The table below lists the band gap, electron affinity, ionisation energy and surface energy of 8 films that contain gallium, calculated with PBE in VASP.

\begin{tabular}{lrrrrrr}
\hline
crystal & crystal structure & film & band gap (eV) & electron affinity (eV) & ionisation energy (eV) & surface energy (J/m²) \\
\hline
AlGaIn2Sb4(010) & Cm & 4.5 Å & 1.09 & 3.8 & 4.886 & 0.334 \\
Al2Ga3Sb2As3(100) & I-4m2 & 8.4 Å & 0.72 & 4.1 & 4.779 & 0.517 \\
Al2GaSb2As(11-20) & P3m1 & 6.4 Å & 0.19 & 4.8 & 4.948 & 0.540 \\
Al4GaAs5(11-20) & R3m & 4.1 Å & 1.85 & 3.7 & 5.542 & 0.540 \\
Al2GaSb3(010) & Imm2 & 19.8 Å & 0.60 & 4.1 & 4.688 & 0.567 \\
Al2GaAs2P(010) & Imm2 & 6.0 Å & 0.49 & 4.9 & 5.353 & 0.788 \\
AlGa2In3N6(10-10) & P31m & 10.1 Å & 0.82 & 4.6 & 5.381 & 1.128 \\
Al2Ga2PN3(110) & Fmm2 & 7.2 Å & 0.50 & 3.8 & 4.333 & 1.800 \\
\hline
\end{tabular}

For band gap, the extremes are Al4GaAs5(11-20) with 1.85 eV and Al2GaSb2As(11-20) with 0.19 eV. Across the table, band gap and electron affinity tend to move in opposite directions: where the band gap is larger, the electron affinity is mostly smaller. For AlGa2In3N6(10-10) and Al2Ga2PN3(110), the tendency is reversed. Although AlGa2In3N6(10-10) has the larger band gap (0.82 eV against 0.50 eV), its electron affinity of 4.6 eV is larger than that of Al2Ga2PN3(110), 3.8 eV.